### Density, formation energy and volume per atom for a set of crystals of space group I4/mmm

Calculated density, formation energy and volume per atom are tabulated for 10 crystals of space group I4/mmm. Calculations were done with PBEsol in VASP. The mean atomic mass is not a calculated result. It follows from the formula.

| crystal | density (g/cm³) | mean atomic mass (u) | formation energy (eV/atom) | volume per atom (Å³) |
|---|---|---|---|---|
| Ag3Au5 | 16.15 | 163.6 | -0.055 | 16.814 |
| Tl5AuBi6 | 12.01 | 206.1 | 0.091 | 28.500 |
| Ta2VC3 | 11.96 | 74.8 | -0.587 | 10.386 |
| NbGa3 | 8.13 | 75.5 | -0.365 | 15.427 |
| Ba4Zr2HfTiO12 | 6.82 | 57.5 | -3.400 | 14.002 |
| MgPb2SeS2 | 6.69 | 97.0 | -0.771 | 24.082 |
| LiCu2Sb2 | 6.12 | 75.5 | -0.052 | 20.474 |
| Sc2In2As3N | 5.96 | 69.8 | -0.547 | 19.429 |
| Sr2Ti2Sb2OF2 | 5.47 | 63.2 | -2.296 | 19.187 |
| Sr2TiN2F2 | 4.70 | 41.3 | -2.278 | 14.582 |

Of all entries, Ag3Au5 has the highest density (16.15 g/cm³) and Sr2TiN2F2 the lowest (4.70 g/cm³). A higher density mostly goes with a higher mean atomic mass here. The trend is not followed by Ta2VC3 and MgPb2SeS2. The density of Ta2VC3 is higher (11.96 g/cm³, against 6.69 g/cm³ for MgPb2SeS2), while the mean atomic mass of Ta2VC3, at 74.8 u, is lower than the 97.0 u of MgPb2SeS2. MgPb2SeS2 is less dense than Ta2VC3, although its atoms are heavier. This is explained by the room they take up: the volume per atom is 24.082 Å³ for MgPb2SeS2 against 10.386 Å³ for Ta2VC3. Density is mean atomic mass divided by volume per atom. Another exception is given by Ba4Zr2HfTiO12 and LiCu2Sb2. The density of Ba4Zr2HfTiO12 is higher, at 6.82 g/cm³ against 6.12 g/cm³, but its mean atomic mass of 57.5 u is lower than that of LiCu2Sb2, which is 75.5 u. Although the atoms of LiCu2Sb2 are heavier than those of Ba4Zr2HfTiO12, LiCu2Sb2 is the less dense. The reason is the volume per atom: 20.474 Å³ against 14.002 Å³. Density being mass over volume per atom, the larger volume outweighs the heavier atoms. Averaged over the 3 crystals that contain titanium, the density is 5.66 g/cm³. Over the remaining crystals it is 9.57 g/cm³. With almost equal density, 12.01 g/cm³ for Tl5AuBi6 and 11.96 g/cm³ for Ta2VC3, the two still differ clearly in mean atomic mass (206.1 u and 74.8 u). These calculations do not establish that every crystal listed can be made. Some of them exist only on paper.